Point defects in crystals that contain titanium: distance to the site's neighbours and change in volume per atom

We start from a table of 20 point defects in crystals that contain titanium. For each one it gives the distance to the site's neighbours and change in volume per atom, as calculated with PBE in VASP.

```json
[
  {"crystal": "ZrTiN", "crystal structure": "Cmmm", "defect": "Se-doped, cell of 24 atoms", "mean distance to neighbours (Å)": 2.4432, "change in volume (%)": 5.726},
  {"crystal": "Zr3Ti4N7", "crystal structure": "Immm", "defect": "12.5% Sn", "mean distance to neighbours (Å)": 2.2291, "change in volume (%)": 2.567},
  {"crystal": "Ti3CN2", "crystal structure": "P-3m1", "defect": "F-doped, cell of 24 atoms", "mean distance to neighbours (Å)": 2.3090, "change in volume (%)": 1.837},
  {"crystal": "TiSiO4", "crystal structure": "Cmmm", "defect": "Nb-doped, cell of 24 atoms", "mean distance to neighbours (Å)": 1.9886, "change in volume (%)": 1.657},
  {"crystal": "Ti3Al2W3C4", "crystal structure": "P-3m1", "defect": "11.1% Zr", "mean distance to neighbours (Å)": 2.2701, "change in volume (%)": 1.431},
  {"crystal": "Ti5Al2C3", "crystal structure": "R-3m", "defect": "16.7% B", "mean distance to neighbours (Å)": 2.2049, "change in volume (%)": 1.309},
  {"crystal": "TiSi4C5", "crystal structure": "R3m", "defect": "B-doped, cell of 40 atoms", "mean distance to neighbours (Å)": 1.9872, "change in volume (%)": 1.135},
  {"crystal": "TiNiSn", "crystal structure": "I-4m2", "defect": "Ir-doped, +0.75% biaxial strain in the (001) plane, cell of 24 atoms", "mean distance to neighbours (Å)": 2.6424, "change in volume (%)": 1.097},
  {"crystal": "TiCu4W", "crystal structure": "F-43m", "defect": "25% Ta", "mean distance to neighbours (Å)": 2.8969, "change in volume (%)": 0.991},
  {"crystal": "TiCuSb", "crystal structure": "P6_3/mmc", "defect": "Zr-doped, cell of 36 atoms", "mean distance to neighbours (Å)": 3.0156, "change in volume (%)": 0.990},
  {"crystal": "HfTiSi2", "crystal structure": "P2_1/m", "defect": "6.25% Al", "mean distance to neighbours (Å)": 2.6822, "change in volume (%)": 0.775},
  {"crystal": "ZrHf2TiN4", "crystal structure": "P2/m", "defect": "Nb-doped, cell of 32 atoms", "mean distance to neighbours (Å)": 2.2953, "change in volume (%)": 0.496},
  {"crystal": "Ti", "crystal structure": "hcp", "defect": "2.78% Mg", "mean distance to neighbours (Å)": 2.9306, "change in volume (%)": 0.424},
  {"crystal": "Ti2RuRe", "crystal structure": "Heusler", "defect": "W-doped, cell of 32 atoms", "mean distance to neighbours (Å)": 2.7131, "change in volume (%)": 0.368},
  {"crystal": "SrTiO3", "crystal structure": "cubic perovskite", "defect": "Pb-doped, cell of 35 atoms", "mean distance to neighbours (Å)": 2.8110, "change in volume (%)": 0.307},
  {"crystal": "Ti3NbCN3", "crystal structure": "R3m", "defect": "8.33% O", "mean distance to neighbours (Å)": 2.2202, "change in volume (%)": 0.302},
  {"crystal": "PbTiO3", "crystal structure": "P4mm", "defect": "25% Sb", "mean distance to neighbours (Å)": 2.1187, "change in volume (%)": -0.344},
  {"crystal": "TiSiC2", "crystal structure": "P3m1", "defect": "N-doped, cell of 48 atoms", "mean distance to neighbours (Å)": 1.9903, "change in volume (%)": -0.405},
  {"crystal": "TiPtSi", "crystal structure": "half-Heusler", "defect": "25% Mn", "mean distance to neighbours (Å)": 2.5631, "change in volume (%)": -0.437},
  {"crystal": "ZrTiO4", "crystal structure": "P2_1", "defect": "V-doped, cell of 24 atoms", "mean distance to neighbours (Å)": 2.0561, "change in volume (%)": -0.601}
]
```

Of the crystals in the table, Se-doped ZrTiN has the largest change in volume per atom, 5.726 %, and V-doped ZrTiO4 the smallest, −0.601 %. For this set, the change in volume per atom and the distance to the site's neighbours appear to be unrelated. The change in volume per atom is 0.307 % for Pb-doped SrTiO3 and 0.302 % for Ti3NbCN3 with 8.33% O, nearly the same. The distance to the site's neighbours, however, is 2.8110 Å for the first and 2.2202 Å for the second. Splitting the table helps: the 5 crystals that contain nitrogen average 2.186 % in change in volume per atom, while the others average 0.580 %.